We calculated maximum atomic spin moment and volume per atom for 16 crystals of two elements. The runs used PBEsol in VASP. Results are in the table.

| crystal | structure | max. spin moment of an atom (μB) | volume per atom (Å³) |
|---|---|---|---|
| BaRh2 | cubic Laves | 0.046 | 19.5 |
| NiCu | P4/nmm | 0.346 | 10.8 |
| NiCu | P2/m | 0.414 | 10.8 |
| Ni7Pd | P2/m | 0.675 | 11.0 |
| Mn3Co5 | P3m1 | 1.430 | 10.1 |
| Co3Ni | Imm2 | 1.607 | 10.3 |
| CrSb2 | Pnnm | 2.011 | 21.4 |
| MnFe5 | P-3m1 | 2.098 | 10.8 |
| FeCo | P4/mmm | 2.312 | 10.8 |
| Fe7W | Im-3m | 2.397 | 11.5 |
| CrFe | P4/mmm | 2.411 | 10.9 |
| Fe13Co3 | P4/mmm | 2.443 | 11.0 |
| Fe4Ni3 | I4mm | 2.500 | 10.8 |
| FeCo | Cm | 2.595 | 10.9 |
| Fe7O8 | R-3m | 3.604 | 9.7 |
| EuAg3 | Fm-3m | 6.499 | 20.9 |

The volume per atom of CrSb2 is the largest in the set (21.4 Å³). The volume per atom of Fe7O8 is the smallest (9.7 Å³). No clear link between the maximum atomic spin moment and the volume per atom appears in these results.